The table holds calculated defect formation energy and maximum atomic spin moment for 8 point defects in crystals that contain tin. The method was PBEsol, and the program was VASP.

| crystal | crystal structure | defect | defect formation energy (eV) | max. spin moment of an atom (μB) |
|---|---|---|---|---|
| SrSnO3 | Imma | Sr vacancy, cell of 29 atoms | 9.3 | 0.171 |
| SiGe4SnN8 | R3m | Ge vacancy (4-fold site), cell of 27 atoms | 8.3 | 0.565 |
| Ge3Sn3N8 | Pm | Ge vacancy (site 2 of 3), cell of 27 atoms | 8.1 | 0.707 |
| VSnO4 | Cmmm | O vacancy (next to 1 Sn and 2 V), cell of 23 atoms | 4.1 | 1.428 |
| ZnSnO3 | R32 | Zn-on-Sn antisite, cell of 40 atoms | 4.0 | 0.190 |
| CoCu2SnS4 | I-42m | Sn interstitial, cell of 33 atoms | 1.8 | 1.680 |
| FeRu2Sn | Heusler | Fe-on-Ru antisite, cell of 32 atoms | 0.1 | 3.063 |
| Fe3Sn | Fm-3m | Fe-on-Sn antisite, cell of 32 atoms | -0.2 | 2.599 |

Crystals with a higher defect formation energy mostly have a smaller maximum atomic spin moment. The Ge vacancy in Ge3Sn3N8 has a higher defect formation energy than the Zn-on-Sn antisite in ZnSnO3 (8.1 eV against 4.0 eV). Yet its maximum atomic spin moment is larger: 0.707 μB against 0.190 μB. Now group the crystals. Those that contain oxygen number 3. Their maximum atomic spin moment averages 0.596 μB, against 1.723 μB for the others. The maximum atomic spin moment ranges from 0.171 μB for the Sr vacancy in SrSnO3 to 3.063 μB for the Fe-on-Ru antisite in FeRu2Sn.

The defects are neutral. Their energies are for atoms exchanged with the pure elements.